Below are 8 films with (11-20) faces that contain tellurium. For each one the surface energy and ionisation energy were calculated with r2SCAN, using the unnamed plane-wave code.

| crystal | crystal structure | film | surface energy (J/m²) | ionisation energy (eV) |
|---|---|---|---|---|
| Cd5TeSeS3(11-20) | R3m | 8.5 Å | 0.331 | 5.904 |
| Sc6TeO12(11-20) | R-3 | 9.2 Å | 1.443 | 5.463 |
| MgZn2Cd2Te5(11-20) | R3m | 4.5 Å | 0.241 | 5.748 |
| Zn2BeTeSe2(11-20) | P3m1 | 8.0 Å | 0.410 | 5.877 |
| MgTe(11-20) | NiAs type | 6.3 Å | 0.511 | 5.659 |
| Zn4HgTe2Se3(11-20) | R3m | 8.3 Å | 0.208 | 5.551 |
| Cd2Hg2Te3Se(11-20) | R3m | 4.6 Å | 0.170 | 5.473 |
| MgZn4Te5(11-20) | R3m | 8.7 Å | 0.312 | 5.571 |

Cd5TeSeS3(11-20) has the highest ionisation energy in the table, 5.904 eV. The lowest ionisation energy belongs to Sc6TeO12(11-20), with 5.463 eV. Compare the ionisation energy with the surface energy. No clear pattern appears. Sc6TeO12(11-20) and Cd2Hg2Te3Se(11-20) have nearly the same ionisation energy, 5.463 eV and 5.473 eV. Their surface energy differs clearly: 1.443 J/m² against 0.170 J/m².